# Results for crystals of two elements: band gaps

I ran PBEsol calculations in GPAW for 8 crystals of two elements, and the table gives their band gaps. The crystal structures used here had been relaxed beforehand with r2SCAN. I did not calculate the mean atomic mass. It comes directly from the chemical formula.

| crystal | structure | mean atomic mass (u) | band gap (eV) |
|---|---|---|---|
| Si3Ge | R-3 | 39.22 | 0.000 |
| PtS | P4_2/mmc | 113.57 | 0.227 |
| Nb3Mo4 | C2/m | 94.65 | 0.000 |
| TiO2 | rutile | 26.62 | 1.724 |
| RuW3 | P2/m | 163.15 | 0.000 |
| Si5Sn | I-4m2 | 43.19 | 0.257 |
| SiC | zinc blende | 20.05 | 1.265 |
| WO3 | P4/nmm | 57.96 | 0.514 |

The mean atomic mass and the band gap tend to move in opposite directions in this set. Against this trend, PtS has a band gap of 0.227 eV, which is larger than the 0.000 eV of Si3Ge, although its mean atomic mass of 113.57 u is higher than the 39.22 u of Si3Ge.